**The change in volume per atom and distance to the site's neighbours of point defects in crystals that contain cobalt**

Below are calculated values of the change in volume per atom and distance to the site's neighbours for 13 point defects in crystals that contain cobalt. The method is PET-OMat-S, and the program is UPET.

| crystal | crystal structure | defect | change in volume (%) | mean distance to neighbours (Å) |
|---|---|---|---|---|
| Co2NiPtSi4 | Pm | 25% Al | 1.90 | 2.5194 |
| Cr2CoO4 | spinel | Cu-doped, cell of 28 atoms | −0.12 | 2.0218 |
| Al6CoRh | P-6m2 | Sn-doped, cell of 32 atoms | 2.04 | 2.5639 |
| ScCoSn | Fmmm | 12.5% Ni | −0.01 | 2.7228 |
| Li6CoCl8 | Fm-3m | Zn-doped, cell of 30 atoms | −0.43 | 2.4902 |
| AlFeCo2 | Heusler | Ga-doped, cell of 32 atoms | 0.48 | 2.4891 |
| Al6CoRh3Ru2 | Pmmm | 8.33% Fe | −0.40 | 2.5573 |
| CoRu | P3m1 | 6.25% Ni | −0.84 | 2.6069 |
| Al2CoAg | P4/mmm | 12.5% Ge, −2.4% biaxial strain in the (001) plane | 1.55 | 2.4351 |
| Mn2Co3Ni3 | P-4m2 | 16.7% Cu | 1.04 | 2.5317 |
| AlCoIr2 | P-3m1 | Ni-doped, cell of 32 atoms | −0.04 | 2.6934 |
| Co2AuSn | P-6m2 | 12.5% Pd | −0.56 | 2.6001 |
| FeCo4Ni4 | I4/mmm | Pt-doped, cell of 27 atoms | 2.11 | 2.5445 |

The change in volume per atom of Pt-doped FeCo4Ni4 is 2.11 %, the largest in the table. The change in volume per atom of CoRu with 6.25% Ni is −0.84 %, the smallest. The data give no clear trend between the change in volume per atom and the distance to the site's neighbours. The change in volume per atom averages 1.68 % over the 3 crystals that contain nickel. Over the rest it averages 0.17 %.